The following table covers 10 crystals that contain magnesium. Their band gaps are not measured values but results of revPBE calculations that I carried out with GPAW. All structures had first been relaxed using LDA. Unlike the other columns, the mean atomic mass was not calculated but derived from the formula of each crystal.

| crystal | structure | band gap (eV) | mean atomic mass (u) |
|---|---|---|---|
| Mg3Cd4HgTe8 | Pm | 1.13 | 109.0 |
| Mg3Cd4HgSe8 | Pm | 1.08 | 84.7 |
| CeMg2Cu9 | P6_3/mmc | 0.00 | 63.4 |
| LaMg2Cu9 | P6_3/mmc | 0.00 | 63.3 |
| Mg3Cd4HgS8 | Pm | 1.60 | 61.2 |
| MgZn2CdO4 | P4/mmm | 0.27 | 41.4 |
| Mg2CdO3 | P-3m1 | 2.36 | 34.8 |
| MgGeN2 | Pna2_1 | 3.05 | 31.2 |
| Mg2SiGeN4 | Pc | 3.70 | 25.7 |
| MgSiN2 | Pna2_1 | 4.34 | 20.1 |

Crystals with a larger band gap mostly have a lower mean atomic mass. Mg3Cd4HgTe8 does not fit this tendency: its band gap is larger than that of LaMg2Cu9 (1.13 eV against 0.00 eV), yet its mean atomic mass is higher (109.0 u against 63.3 u). The 3 crystals that contain nitrogen have a mean band gap of 3.70 eV, and the others one of 0.92 eV.

Such calculations cannot establish that all of these crystals can be made. Some of them have only been described on paper.